Calculated degree of spin polarisation near the Fermi level and net spin moment per atom of crystals that contain vanadium

For 15 crystals that contain vanadium, the table gives the degree of spin polarisation near the Fermi level and net spin moment per atom as calculated with PBE in GPAW. The calculations use structures previously relaxed with PBE+D3(BJ). The mean atomic mass follows from the formula and is not a calculated result.

\begin{tabular}{lrrrr}
\hline
crystal & structure & degree of spin polarisation (\%) & net moment per atom (μB) & mean atomic mass (u) \\
\hline
VPtTe4 & P2/m & 46.25 & 0.27 & 126 \\
TiVI6 & P-31m & 55.89 & 0.31 & 108 \\
VInTe2Se2 & P-6m2 & 12.23 & 0.20 & 96 \\
HfVSe4 & P2/m & 70.10 & 0.19 & 91 \\
VPtSe3S & P3m1 & 76.53 & 0.21 & 86 \\
VSbSe4 & P2/m & 43.51 & 0.12 & 81 \\
VSn2Se4S2 & C2/m & 58.68 & 0.12 & 74 \\
VSnSe3S & Cm & 36.28 & 0.10 & 73 \\
VBiS4 & P-6m2 & 21.88 & 0.12 & 65 \\
VInSe2S2 & P-6m2 & 36.79 & 0.10 & 65 \\
VPtS4 & P2/m & 76.03 & 0.18 & 62 \\
VMoSe2S2 & P3m1 & 37.75 & 0.13 & 61 \\
VSn2S6 & C2/m & 83.88 & 0.12 & 53 \\
NbVS4 & P-6m2 & 18.43 & 0.15 & 45 \\
TiVS4 & P-3m1 & 5.96 & 0.08 & 38 \\
\hline
\end{tabular}

TiVI6 has the largest net spin moment per atom in the table (0.31 μB), and TiVS4 has the smallest net spin moment per atom (0.08 μB). As a tendency, a higher mean atomic mass is found together with a larger net spin moment per atom. Against this tendency, NbVS4 has a larger net spin moment per atom than VSnSe3S (0.15 μB and 0.10 μB) and still a lower mean atomic mass (45 u and 73 u).